**Results for crystals that contain oxygen: band gaps**

For 9 crystals that contain oxygen, the band gaps were calculated with HSE06 using VASP, and the results are given below. The geometries had been relaxed with a different method, PBEsol, prior to these calculations. Mean atomic masses were taken from the formulas and did not come from the calculations.

| crystal | band gap (eV) | mean atomic mass (u) |
|---|---|---|
| PbGeO3 (cubic perovskite) | 0.9 | 65.57 |
| NbInO4 (P-4m2) | 3.4 | 45.29 |
| TiPbTeO2 (P4mm) | 0.8 | 82.93 |
| MgTi2GeO6 (R3) | 2.5 | 28.87 |
| MgSO (R3m) | 0.6 | 24.12 |
| SnO2 (P6_422) | 3.7 | 50.24 |
| ScAl3O6 (P-3m1) | 6.1 | 22.19 |
| Ba2HfO4 (I4/mmm) | 5.0 | 73.88 |
| KInH2O2 (Pm) | 0.7 | 31.32 |

No clear relation between band gap and mean atomic mass was seen in this table. ScAl3O6 had the largest band gap in the table (6.1 eV), and MgSO had the smallest band gap (0.6 eV). The calculations did not settle whether every crystal listed can be made. Some are known only on paper.